# Crystals that contain oxygen: bulk modulus and minimum optical phonon frequency

The following bulk modulus and minimum optical phonon frequency of 7 crystals that contain oxygen come from calculations I ran in SevenNet with SevenNet-l3i5.

| crystal | structure | bulk modulus (GPa) | min. optical phonon at Γ (cm⁻¹) |
|---|---|---|---|
| Na2ZnGeO4 | C2/m | 109 | 139.0 |
| Sr3ZrNb2O9 | P-3m1 | 165 | -64.0 |
| LaScNb2O8 | C2 | 129 | 91.1 |
| Sc2SnPbO6 | R-3 | 114 | 48.3 |
| Zn2Ga2O5 | P6_3/mmc | 161 | 34.3 |
| Zn3Ga2O6 | R3m | 155 | 54.3 |
| Ba3HfSn2O9 | Cmmm | 146 | 81.0 |

The bulk modulus ranges from 109 GPa for Na2ZnGeO4 to 165 GPa for Sr3ZrNb2O9. On the whole, the minimum optical phonon frequency falls as the bulk modulus rises, though not for every pair. The tendency does not hold for Ba3HfSn2O9 and Sc2SnPbO6. Although Ba3HfSn2O9 has the higher bulk modulus, 146 GPa compared with 114 GPa, its minimum optical phonon frequency of 81.0 cm⁻¹ is higher than the 48.3 cm⁻¹ of Sc2SnPbO6. Where the table gives a negative phonon frequency, the frequency is imaginary. In that case I regard the structure as unstable in this form. Calculations of this kind do not show whether all of these crystals can be made, and some of them exist only on paper.